This file covers 11 crystals of space group P-3m1. Their formation energy and mean nearest-neighbour distance are results of calculations with LDA in SIESTA, not measured values.

```
crystal    formation energy (eV/atom)  mean nearest-neighbour distance (Å)
BaMg2Sb2                       -0.840                                2.987
Cd2Sb2Te5                      -0.184                                2.982
Bi3Se2S                        -0.253                                2.974
Ga2Pb2Te5                      -0.215                                2.965
Ga2Sn2Te5                      -0.212                                2.906
Sc4GeTe7                       -1.024                                2.849
Ga2Ge2Te5                      -0.139                                2.814
Ga4GeTe7                       -0.169                                2.798
TaAl5                          -0.008                                2.796
Al5Cu                          -0.002                                2.668
Ni2RuGe6                       -0.134                                2.449
```

Crystals with a higher formation energy tend to have a smaller mean nearest-neighbour distance, although the relation is not strict. The tendency does not hold for Cd2Sb2Te5 and Sc4GeTe7. Although the formation energy of Cd2Sb2Te5 is higher (-0.184 eV/atom compared with -1.024 eV/atom), its mean nearest-neighbour distance, 2.982 Å, is larger than that of Sc4GeTe7, 2.849 Å. Moving down the group gives a mean nearest-neighbour distance that increases without exception: Ga2Ge2Te5 2.814 Å, Ga2Sn2Te5 2.906 Å, Ga2Pb2Te5 2.965 Å.